The table below lists the elastic constant C11 and longitudinal speed of sound of 9 crystals of four elements, calculated with PBEsol in VASP.

| crystal | C11 (GPa) | longitudinal speed of sound (km/s) |
|---|---|---|
| Mg4SiGeO8 (F-43m) | 301 | 9.01 |
| InB2PN2 (I-4m2) | 360 | 8.25 |
| Sr2ZrSnO6 (P4/mmm) | 283 | 7.02 |
| GaB2SbP2 (P3m1) | 214 | 6.80 |
| TiAlRhRu (P4mm) | 351 | 6.60 |
| Ca3Ag3SbP2 (P-6) | 121 | 4.71 |
| Mg3TeSeS (P3m1) | 70 | 4.51 |
| Al3BiSbAs (P3m1) | 95 | 4.34 |
| Zn2CdHgS4 (P3m1) | 94 | 4.26 |

The highest longitudinal speed of sound in the table belongs to Mg4SiGeO8, at 9.01 km/s, and the lowest to Zn2CdHgS4, at 4.26 km/s. There is a broad tendency for a higher elastic constant C11 to go with a higher longitudinal speed of sound. The tendency does not hold for TiAlRhRu and Sr2ZrSnO6. The elastic constant C11 is 351 GPa for TiAlRhRu and 283 GPa for Sr2ZrSnO6, while the longitudinal speed of sound is 6.60 km/s and 7.02 km/s respectively, so the longitudinal speed of sound of TiAlRhRu is lower.